### Formation energy and volume per atom of crystals of space group P-62m that contain nickel

We calculated the formation energy and volume per atom of 10 crystals of space group P-62m that contain nickel with SevenNet-0, using SevenNet. The table collects the results. Unlike the other columns, the mean atomic mass is taken from the formula alone.

```json
[
  {"crystal": "Zr6NiTe2", "mean atomic mass (u)": 95.7, "formation energy (eV/atom)": -0.5874, "volume per atom (Å³)": 21.4},
  {"crystal": "LaZnNi", "mean atomic mass (u)": 87.7, "formation energy (eV/atom)": -0.3907, "volume per atom (Å³)": 19.9},
  {"crystal": "NiPdAs", "mean atomic mass (u)": 80.0, "formation energy (eV/atom)": -0.2033, "volume per atom (Å³)": 14.1},
  {"crystal": "NiPdGe", "mean atomic mass (u)": 79.2, "formation energy (eV/atom)": -0.3454, "volume per atom (Å³)": 13.8},
  {"crystal": "ZnNiAg", "mean atomic mass (u)": 77.3, "formation energy (eV/atom)": 0.0233, "volume per atom (Å³)": 14.5},
  {"crystal": "CoNiMo2P2", "mean atomic mass (u)": 61.9, "formation energy (eV/atom)": -0.6423, "volume per atom (Å³)": 12.2},
  {"crystal": "CrNiAs", "mean atomic mass (u)": 61.9, "formation energy (eV/atom)": -0.2657, "volume per atom (Å³)": 13.5},
  {"crystal": "ZrAlNi", "mean atomic mass (u)": 59.0, "formation energy (eV/atom)": -0.6630, "volume per atom (Å³)": 16.1},
  {"crystal": "TiGaNi", "mean atomic mass (u)": 58.8, "formation energy (eV/atom)": -0.5878, "volume per atom (Å³)": 14.0},
  {"crystal": "Ni6Si2B", "mean atomic mass (u)": 46.6, "formation energy (eV/atom)": -0.4908, "volume per atom (Å³)": 10.3}
]
```

The volume per atom ranges from 10.3 Å³ for Ni6Si2B up to 21.4 Å³ for Zr6NiTe2. Crystals with a higher mean atomic mass mostly have a larger volume per atom too. NiPdGe and ZrAlNi go against this. NiPdGe has the higher mean atomic mass, 79.2 u to 59.0 u, while its volume per atom of 13.8 Å³ is smaller than the 16.1 Å³ of ZrAlNi.